### Volume per atom and elastic constant C13 of crystals of space group P4/mmm

Using UPET with PET-OMat-S, volume per atom and elastic constant C13 were calculated for 14 crystals of space group P4/mmm. The table gives the results.

| crystal | volume per atom (Å³) | C13 (GPa) |
|---|---|---|
| NiPd | 13.17 | 154.6 |
| Mn3FeNi4 | 12.00 | 148.3 |
| Fe6CoPt | 12.34 | 143.9 |
| ZnAl3Ni4 | 12.02 | 141.1 |
| TiCrC2 | 9.39 | 86.3 |
| Ba2TiMnO6 | 12.98 | 85.8 |
| Ba2HfMnO6 | 13.91 | 74.0 |
| Al6CuPt | 15.06 | 64.0 |
| In2Co | 19.77 | 60.0 |
| BaGa4Au3 | 22.38 | 48.4 |
| La2CuAg | 26.22 | 38.1 |
| MgCuBiBr | 24.63 | 19.4 |
| SrLi4Se2I2 | 28.70 | 13.7 |
| K3BaSe2I | 44.31 | 5.4 |

Between K3BaSe2I (5.4 GPa) and NiPd (154.6 GPa) lies the whole spread of elastic constant C13 in this table. Broadly, where the volume per atom is larger, the elastic constant C13 is lower. Not every pair fits. NiPd has 13.17 Å³ for the volume per atom and TiCrC2 has 9.39 Å³, but the elastic constant C13 of NiPd (154.6 GPa) is higher than that of TiCrC2 (86.3 GPa). Compare NiPd and Ba2TiMnO6. Their volumes per atom almost match (13.17 Å³, 12.98 Å³), while their elastic constants C13 differ clearly (154.6 GPa, 85.8 GPa). Splitting the table, the 3 crystals that contain nickel give a mean elastic constant C13 of 148.0 GPa, and the remaining ones 58.1 GPa.